Films that contain lead: band gap and electron affinity

The following table gives calculated band gap and electron affinity for 6 films that contain lead. The calculations used HSE03 and were carried out with VASP 6.6.1. All calculations start from structures previously relaxed with PBE.

| crystal | crystal structure | film | band gap (eV) | electron affinity (eV) |
|---|---|---|---|---|
| Pb3Te2S(10-10) | P-3m1 | 11.7 Å | 0.74 | 4.114 |
| GePbSe2(110) | P4/mmm | 14.9 Å | 0.77 | 3.832 |
| Pb3TeSe2(100) | Immm | 9.6 Å | 1.13 | 3.725 |
| SnPb2TeS2(11-20) | P3m1 | 8.7 Å | 1.32 | 3.378 |
| Pb2SeS(11-20) | R-3m | 8.6 Å | 1.74 | 3.337 |
| SnPbSeS(11-20) | R3m | 4.3 Å | 1.79 | 3.237 |

Ranking the crystals by the electron affinity gives precisely the opposite sequence to ranking them by the band gap. Within the table, the band gap is largest for SnPbSeS(11-20), at 1.79 eV, and smallest for Pb3Te2S(10-10), at 0.74 eV.